Below are lattice parameter b, shear modulus, maximum zone-centre phonon frequency without LO shift and minimum optical phonon frequency for 10 crystals of space group Ama2. Every value comes from PET-OMat-S calculations done in UPET 0.3.1.

| crystal | b (Å) | shear modulus (GPa) | max. phonon at Γ, no LO shift (cm⁻¹) | min. optical phonon at Γ (cm⁻¹) |
|---|---|---|---|---|
| CuAgHgGeS4 | 7.927 | 14.8 | 323.12 | 20.5 |
| NiRe2Sn | 9.755 | 38.1 | 231.79 | 46.7 |
| VMnZn | 8.596 | 42.7 | 342.54 | 53.4 |
| MnFeNiPd | 9.020 | 24.7 | 263.63 | 63.7 |
| Ti2NiSn | 10.003 | 24.1 | 290.45 | 67.8 |
| NbV2In | 6.879 | 30.2 | 243.44 | 77.2 |
| Ni2CuSn | 9.352 | 51.1 | 241.80 | 79.9 |
| Fe2NiSn | 9.331 | 65.7 | 267.02 | 96.5 |
| TaW3 | 7.265 | 101.7 | 245.92 | 98.7 |
| Mn2RuGe | 8.421 | 95.2 | 282.11 | 111.5 |

Knowing the maximum zone-centre phonon frequency without LO shift of a crystal here says little about its shear modulus. Among the 3 crystals that contain manganese, the mean maximum zone-centre phonon frequency without LO shift comes to 296.09 cm⁻¹, while the others have a mean of 263.36 cm⁻¹.